For 15 crystals that contain niobium, the table gives the formation energy, mean nearest-neighbour distance and density. These are calculated values, obtained with PET-OMAD-S in UPET 0.3.1. Keep in mind that the mean atomic mass is simply worked out from the formula and is not an output of the calculations.

| crystal | structure | formation energy (eV/atom) | mean atomic mass (u) | mean nearest-neighbour distance (Å) | density (g/cm³) |
|---|---|---|---|---|---|
| Ta5Nb | Pmm2 | 0.23 | 166 | 2.69 | 15.38 |
| ScNb | R-3m | 0.21 | 69 | 3.02 | 5.83 |
| Nb3In | Pm-3n | -0.01 | 98 | 2.71 | 8.96 |
| NbW6 | C2/m | -0.02 | 171 | 2.72 | 17.81 |
| NbSi7C8 | P3m1 | -0.16 | 24 | 1.90 | 3.70 |
| TaNbW2As8 | Cm | -0.34 | 103 | 2.56 | 9.97 |
| TaNbSi2Ge2 | Cm | -0.41 | 79 | 2.68 | 8.66 |
| Nb2AlC | R-3m | -0.52 | 56 | 2.35 | 6.44 |
| Hf3Nb3C4 | P3m1 | -0.60 | 86 | 2.19 | 10.21 |
| NbAsP | C2/m | -0.67 | 66 | 2.49 | 6.62 |
| Hf3NbAlSi3 | Pm | -0.74 | 92 | 2.56 | 9.16 |
| Nb2CN | Amm2 | -0.93 | 53 | 2.16 | 8.13 |
| ZrNb3Mo2N6 | P3m1 | -1.03 | 54 | 2.20 | 8.45 |
| HfNb4N5 | I4/m | -1.38 | 62 | 2.17 | 9.57 |
| TiNbN2 | R-3m | -1.58 | 42 | 2.13 | 7.07 |

Of all entries, NbW6 has the highest density (17.81 g/cm³) and NbSi7C8 has the lowest density (3.70 g/cm³). As a rough rule in this set, the higher the density, the higher the mean atomic mass, with some pairs breaking the pattern. A case that breaks the pattern is Nb2CN. Its density of 8.13 g/cm³ is higher than the 5.83 g/cm³ of ScNb, and yet its mean atomic mass, at 53 u, is lower than the 69 u of ScNb. ScNb is the less dense of the two even though its atoms are heavier than those of Nb2CN. The reason is that they take up more room, 19.6 Å³ per atom against 10.8 Å³, and density is mean atomic mass divided by volume per atom. There is also an exception in ZrNb3Mo2N6 relative to NbAsP. Its density of 8.45 g/cm³ is higher than the 6.62 g/cm³ of NbAsP, but its mean atomic mass of 54 u is lower than NbAsP's 66 u. The volume per atom of NbAsP is 16.6 Å³, that of ZrNb3Mo2N6 only 10.6 Å³. This is why NbAsP ends up less dense although its atoms are heavier, since density is mass per atom over volume per atom.